The table lists lattice parameter a and density for 8 crystals of space group Aem2, calculated with LDA in CP2K. The column of mean atomic mass needs no calculation, since the formula fixes it.

```
crystal     a (Å)  density (g/cm³)  mean atomic mass (u)
CdSiAs2      8.20            5.144                  72.6
GaInAs2      8.28            5.597                  83.6
CdGeAs2      8.28            5.672                  83.7
Cd2GeSnAs4   8.39            5.735                  89.5
CdSnAs2      8.53            5.799                  95.2
CdCu2SiTe4   8.47            5.926                  97.2
ZrCdCu2Te4   8.69            6.043                 105.1
GaIn         9.52            6.683                  92.3
```

Broadly, a crystal with a larger lattice parameter a also has a higher density. Compared with CdCu2SiTe4, CdSnAs2 has a larger lattice parameter a (8.53 Å, 8.47 Å) and still a lower density (5.799 g/cm³, 5.926 g/cm³). The largest lattice parameter a belongs to GaIn (9.52 Å), the smallest to CdSiAs2 (8.20 Å). Averaged over the 5 crystals that contain arsenic, the lattice parameter a is 8.34 Å. For the rest it is 8.89 Å. The series CdSiAs2 8.20 Å, CdGeAs2 8.28 Å, CdSnAs2 8.53 Å shows a lattice parameter a that rises at every step down the group.